# The formation energy, density and mean nearest-neighbour distance of crystals that contain bismuth

For 11 crystals that contain bismuth, the formation energy, density and mean nearest-neighbour distance were calculated with PBE in VASP 6.6.1. The values are collected in the following table.

```
crystal      structure  formation energy (eV/atom)  density (g/cm³)  mean nearest-neighbour distance (Å)
LaSc2BiO6        P-3m1                     −2.8853             5.85                                 2.15
K3BiSbCl9         P3m1                     −1.4063             2.65                                 2.79
MgBi2O6       P4_2/mnm                     −1.2593             7.46                                 2.11
La2RuBiO6           R3                     −2.1295             7.46                                 2.17
TaNb3Bi2As2         Cm                     −0.1393            10.47                                 2.69
PdPtSnBi          P3m1                     −0.3965            11.80                                 2.79
NaScBi2P2           Pm                     −0.3630             5.90                                 2.89
SrAgBi        P6_3/mmc                     −0.6159             7.23                                 3.10
GeBi2Te3S         Imm2                     −0.0623             6.46                                 2.78
Ge2BiSb3Se8       C222                     −0.1757             5.90                                 2.84
Ge2Bi2Te5           Cm                     −0.1122             6.56                                 2.88
```

- The highest density in the table belongs to PdPtSnBi (11.80 g/cm³), the lowest to K3BiSbCl9 (2.65 g/cm³).
- The values in the table reveal no clear connection between density and mean nearest-neighbour distance.
- LaSc2BiO6 and Ge2BiSb3Se8 have nearly the same density, 5.85 g/cm³ and 5.90 g/cm³, but clearly different values of mean nearest-neighbour distance, 2.15 Å and 2.84 Å.